### Calculated surface energy and mean nearest-neighbour distance for films with (10-10) faces

Using VASP with PBEsol, we calculated the surface energy and mean nearest-neighbour distance for 8 films with (10-10) faces. The table shows what came out.

```
crystal          crystal structure    film  surface energy (J/m²)  mean nearest-neighbour distance (Å)
ScAlN2(10-10)                 R-3m   4.4 Å                    2.9                                 1.93
ZnO(10-10)                wurtzite  11.2 Å                    1.0                                 1.92
ZnTe(10-10)                 P6_3mc   7.4 Å                    0.4                                 2.55
Zr(10-10)                      hcp   5.5 Å                    1.8                                 2.91
Ag(10-10)                 P6_3/mmc   9.9 Å                    1.0                                 2.83
Cd(10-10)                      hcp  12.7 Å                    0.5                                 2.93
In3Sb2As(10-10)              P-3m1  14.2 Å                    0.6                                 2.85
InP(10-10)                wurtzite   3.6 Å                    0.5                                 2.49
```

The largest mean nearest-neighbour distance belongs to Cd(10-10) (2.93 Å). The smallest mean nearest-neighbour distance belongs to ZnO(10-10) (1.92 Å). The mean nearest-neighbour distance does not follow the surface energy in any obvious direction for this set.